# Elastic constant C11 and maximum zone-centre phonon frequency without LO shift of crystals of four elements

The 20 crystals of four elements in the following table were each treated with PBE in the unnamed code, and the table shows the calculated elastic constant C11 and maximum zone-centre phonon frequency without LO shift.

```
crystal       structure  C11 (GPa)  max. phonon at Γ, no LO shift (cm⁻¹)
La2TlCdAg4       P4/mmm      73.76                                129.66
CdAg2GeSe4        I-42m      58.08                                248.68
Cd3HgSeS3          P3m1      73.50                                273.40
In4SbAsP2           R3m      84.09                                297.43
Na4Ca2CS2        P4/mmm      67.29                                326.88
AlGa2SbAs2         P3m1      99.99                                352.70
Mg3ZnHg2S6         P3m1      79.69                                383.50
BeCd2Se2S         I-4m2      88.45                                471.47
GaIn2Sb2N          P3m1      70.15                                473.67
Zn3Be2Te3Se2        R3m      89.79                                520.72
CaLaFe2O6         Fm-3m     273.57                                589.91
YGaIn2O6          P-6m2     208.41                                650.68
Mg6Zn2AlN        P4/mmm      80.38                                659.18
In3BAs2P2           R3m      90.41                                677.04
ScAlGa2N4         P-42m     227.40                                679.22
KLaSn2O6         P4/mmm     263.12                                698.15
Sr2TiPbO6        P4/mmm     253.89                                726.81
La2Al3BiO9        P-3m1     367.70                                755.47
Sr2ZrVO6         P4/mmm     290.73                                768.37
Al3GaIn2N6         P3m1     275.83                                787.77
```

The elastic constant C11 and the maximum zone-centre phonon frequency without LO shift broadly move together. A crystal with a higher elastic constant C11 will usually have a higher maximum zone-centre phonon frequency without LO shift, though not always. In4SbAsP2 and GaIn2Sb2N go against this tendency. The elastic constant C11 is higher for In4SbAsP2 (84.09 GPa) than for GaIn2Sb2N (70.15 GPa), whereas the maximum zone-centre phonon frequency without LO shift of In4SbAsP2, 297.43 cm⁻¹, is lower than that of GaIn2Sb2N, 473.67 cm⁻¹. Averaged over the 4 crystals that contain cadmium, the maximum zone-centre phonon frequency without LO shift is 280.80 cm⁻¹. The remaining crystals average 584.22 cm⁻¹. Although the elastic constant C11 of Mg3ZnHg2S6 (79.69 GPa) is almost equal to that of Mg6Zn2AlN (80.38 GPa), their maximum zone-centre phonon frequencies without LO shift differ clearly, at 383.50 cm⁻¹ and 659.18 cm⁻¹.